The numbers below are calculated, not measured. They give minimum direct gap, mean nearest-neighbour distance and density for 17 crystals of space group I4/mmm that contain oxygen, from r2SCAN runs in VASP.

| crystal | minimum direct gap (eV) | mean nearest-neighbour distance (Å) | density (g/cm³) |
|---|---|---|---|
| Hf2N2O | 2.703 | 2.0158 | 7.765 |
| NaCuO | 1.742 | 2.0014 | 3.817 |
| K2Na2I2O | 1.982 | 2.5966 | 3.027 |
| K2La2Si3O10 | 4.096 | 1.9372 | 5.085 |
| Sr4Sb2O | 1.455 | 2.8609 | 4.701 |
| Ba2HfO4 | 4.012 | 2.2592 | 7.308 |
| Sr4Bi2O | 1.418 | 2.8890 | 5.866 |
| Li2Ta2CdO7 | 2.992 | 2.0251 | 7.130 |
| SnO2 | 2.493 | 1.9166 | 2.826 |
| Ba3PtO4 | 2.177 | 2.3116 | 7.648 |
| Ba3PdO4 | 2.499 | 2.3055 | 6.669 |
| MgSc2O4 | 3.499 | 1.8904 | 3.919 |
| MgZn2O3 | 3.438 | 2.1161 | 5.847 |
| Ba2PbO4 | 1.987 | 2.2935 | 7.163 |
| Ba2SrHf4PbO12 | 4.380 | 2.2331 | 8.646 |
| Sr4As2O | 1.613 | 2.7426 | 4.442 |
| Sc2SeO2 | 2.493 | 2.2886 | 4.493 |

If you sort by minimum direct gap, the mean nearest-neighbour distance mostly drops as you go. A larger minimum direct gap tends to mean a smaller mean nearest-neighbour distance. SnO2 and Ba2HfO4 are a counterexample. With 4.012 eV against 2.493 eV, Ba2HfO4 has the larger minimum direct gap. But its mean nearest-neighbour distance is larger: 2.2592 Å, against 1.9166 Å for SnO2. Likewise for Ba3PdO4 and NaCuO. For Ba3PdO4 the minimum direct gap is 2.499 eV, for NaCuO it is 1.742 eV. So Ba3PdO4 has the larger minimum direct gap. But the mean nearest-neighbour distance of Ba3PdO4 (2.3055 Å) is larger than that of NaCuO (2.0014 Å).